For 7 films that contain iron, the surface energy and mean nearest-neighbour distance given below were computed with UPET at the PET-OMat-S level.

| crystal | crystal structure | film | surface energy (J/m²) | mean nearest-neighbour distance (Å) |
|---|---|---|---|---|
| FeB(001) | Cmcm | 7.4 Å | 3.034 | 1.94 |
| CrFe2(10-10) | P-3m1 | 10.3 Å | 2.864 | 2.39 |
| Fe6Co5Ni(010) | Cmmm | 17.8 Å | 2.280 | 2.43 |
| FeSi(001) | P2_13 | 11.2 Å | 2.222 | 2.29 |
| Fe3Si(110) | Fm-3m | 3.9 Å | 2.167 | 2.39 |
| FeNiPt2(110) | P4/mmm | 3.8 Å | 2.097 | 2.55 |
| CaFe2As2(101) | I4/mmm | 11.0 Å | 1.048 | 2.46 |

The largest mean nearest-neighbour distance in the table, 2.55 Å, belongs to FeNiPt2(110), and the smallest, 1.94 Å, to FeB(001). Crystals with a larger mean nearest-neighbour distance tend to have a lower surface energy. A counterexample is given by CrFe2(10-10) and FeSi(001). With a mean nearest-neighbour distance of 2.39 Å, CrFe2(10-10) exceeds FeSi(001) (2.29 Å) in this respect, but its surface energy, 2.864 J/m², is higher than the 2.222 J/m² found for FeSi(001).